### On the volume per atom and density of crystals that contain indium

The following table lists 12 crystals that contain indium together with their volume per atom and density, values that were obtained from GFN1-xTB calculations carried out in tblite. Whereas the other quantities were calculated, the mean atomic mass is obtained directly from the formula of each crystal.

| crystal | structure | mean atomic mass (u) | volume per atom (Å³) | density (g/cm³) |
|---|---|---|---|---|
| In5As4N | I-4m2 | 88.8 | 25.10 | 5.9 |
| In5SbAs3P | Cm | 95.2 | 28.87 | 5.5 |
| AlIn2P3 | P-3m1 | 58.3 | 19.11 | 5.1 |
| AlGa3InAs5 | Imm2 | 72.6 | 23.81 | 5.1 |
| In5As2P3 | Cm | 81.7 | 27.11 | 5.0 |
| Al3Ga4InAs8 | P3m1 | 67.1 | 23.16 | 4.8 |
| Ga2In2SbP3 | Cm | 73.0 | 25.24 | 4.8 |
| Al4In3As4P3 | R3m | 60.4 | 23.50 | 4.3 |
| Al3Ga2InAs4P2 | P1 | 58.1 | 22.67 | 4.3 |
| Al3InAs2P2 | Pm | 50.9 | 22.53 | 3.8 |
| Al2Ga2InP5 | Imm2 | 46.3 | 22.60 | 3.4 |
| Al2InP3 | P3m1 | 43.6 | 23.11 | 3.1 |

Of all the crystals listed, In5SbAs3P shows the largest volume per atom (28.87 Å³), while the smallest volume per atom belongs to AlIn2P3 (19.11 Å³). On the whole, crystals with a higher mean atomic mass also tend to have a larger volume per atom, although the tendency is not without exceptions. The comparison between AlIn2P3 and Al2InP3 does not fit this picture. The mean atomic mass of AlIn2P3 is 58.3 u, higher than the 43.6 u of Al2InP3, but the volume per atom of AlIn2P3 is smaller, at 19.11 Å³ compared with 23.11 Å³. The 8 crystals that contain aluminium have a mean volume per atom of 22.56 Å³, while the remaining ones have a mean of 26.58 Å³.